Calculated formation energy and volume per atom of crystals that contain carbon

The formation energy and volume per atom of 13 crystals that contain carbon are listed below. They were computed with VASP, using PBEsol. The mean atomic mass in the table was not calculated. It is taken from the formula.

\begin{tabular}{lrrr}
\hline
crystal & formation energy (eV/atom) & volume per atom (Å³) & mean atomic mass (u) \\
\hline
SiC2N4 (Imma) & 0.59 & 6.97 & 15.4 \\
GeSnC14 (P-4m2) & 1.03 & 7.58 & 22.5 \\
CoCN2 (P6\_3/mmc) & 0.17 & 8.55 & 24.7 \\
NbSi2C3 (P3m1) & 0.02 & 11.56 & 30.9 \\
AlGaC (half-Heusler) & 0.97 & 13.55 & 36.2 \\
ZrMo2CN2 (I4/mmm) & -0.56 & 10.73 & 53.9 \\
LaNbC2 (P4/mmm) & 0.18 & 14.46 & 64.0 \\
Ta2NbVC4 (Pmm2) & -0.59 & 10.51 & 69.2 \\
Sr6TeCN2 (P4/mmm) & -0.40 & 25.33 & 69.3 \\
Y6ZnInC2 (P4/mmm) & -0.42 & 22.76 & 73.8 \\
Zr2Hf5C7 (I4/mmm) & -1.00 & 12.36 & 82.8 \\
Hf3CN2 (P-3m1) & -1.70 & 11.63 & 95.9 \\
Ta4CN (P31m) & -0.85 & 13.35 & 125.0 \\
\hline
\end{tabular}

In most cases, a higher mean atomic mass goes with a lower formation energy. AlGaC and CoCN2 go against this tendency. The mean atomic mass of AlGaC is higher, 36.2 u against 24.7 u. Yet its formation energy is higher, 0.97 eV/atom against 0.17 eV/atom.